For 10 crystals that contain silver, the mean nearest-neighbour distance, formation energy and density were calculated with r2SCAN using VASP 6.6.1, and the results are collected in the table below. The mean atomic mass is not a calculated result but follows directly from the chemical formula.

```
crystal       structure  mean atomic mass (u)  mean nearest-neighbour distance (Å)  formation energy (eV/atom)  density (g/cm³)
In2Ag2Au3Si3         Pm                   112                                2.622                       0.161             9.69
Li2Al3Ag3          Pmmm                    52                                2.678                      -0.165             5.54
Na2AgSn           F-43m                    68                                3.061                      -0.171             5.13
Ag2HgSiTe3S          Cm                   107                                2.460                      -0.202             6.07
Li4AgAuSb2        P-4m2                    72                                2.820                      -0.557             6.72
AlAgSe2             R3m                    73                                2.414                      -0.561             4.85
VInAg2O5           P4mm                    51                                2.049                      -1.200             6.40
NaAgCO3        P6_3/mmc                    32                                1.681                      -1.358             4.34
Cs2RbAgF6         Fm-3m                    57                                2.386                      -2.298             4.60
VInAgF6           F-43m                    43                                2.045                      -2.394             4.19
```

In terms of density, In2Ag2Au3Si3 (9.69 g/cm³) and VInAgF6 (4.19 g/cm³) mark the two ends of the range. There is a general tendency for the formation energy to be higher where the density is higher, although the pattern is not strict. An exception is Li4AgAuSb2 compared with Li2Al3Ag3: although the density of Li4AgAuSb2 is higher (6.72 g/cm³ against 5.54 g/cm³), its formation energy is lower (-0.557 eV/atom against -0.165 eV/atom). In the same way, although the density of VInAg2O5 (6.40 g/cm³) is higher than that of Na2AgSn (5.13 g/cm³), the formation energy of VInAg2O5 (-1.200 eV/atom) is lower than that of Na2AgSn (-0.171 eV/atom). A mean density of 6.76 g/cm³ is found for the 3 crystals that contain indium, and one of 5.32 g/cm³ for those that do not.